# Volume per atom and elastic constant C11 in a set of crystals of space group R3

The table lists the volume per atom and elastic constant C11 of 14 crystals of space group R3, calculated with MACE-MPA-0 in MACE.

```
crystal	volume per atom (Å³)	C11 (GPa)
Ti2GaCuS6	18.19	122.50
Sc2AlGaS6	19.67	128.16
K2NbBiO6	16.90	135.86
Al8AsP7	19.57	137.19
LiSn2BiO6	12.97	192.77
Mg2HfSnO6	11.76	273.18
MgSc2HfO6	11.87	280.47
LuYSc2O6	13.10	286.01
LaAlGa2O6	11.17	294.55
Nb3AlCuMo3	16.07	296.34
Cu2SiGeO6	9.71	312.01
MgCdGe2O6	10.90	314.96
Ru8Si7Ge	13.35	353.93
GaCuSi2O6	9.36	380.93
```

The volume per atom and the elastic constant C11 tend to move in opposite directions: a larger volume per atom usually goes with a lower elastic constant C11. An exception is Nb3AlCuMo3, whose volume per atom of 16.07 Å³ is larger than that of Mg2HfSnO6 (11.76 Å³), while its elastic constant C11, 296.34 GPa, is higher than that of Mg2HfSnO6, 273.18 GPa.

The elastic constant C11 of GaCuSi2O6, 380.93 GPa, is the highest value in the table, and that of Ti2GaCuS6, 122.50 GPa, is the lowest. Grouping the crystals shows that the 3 which contain silicon reach a mean elastic constant C11 of 348.96 GPa, against 223.82 GPa for the others.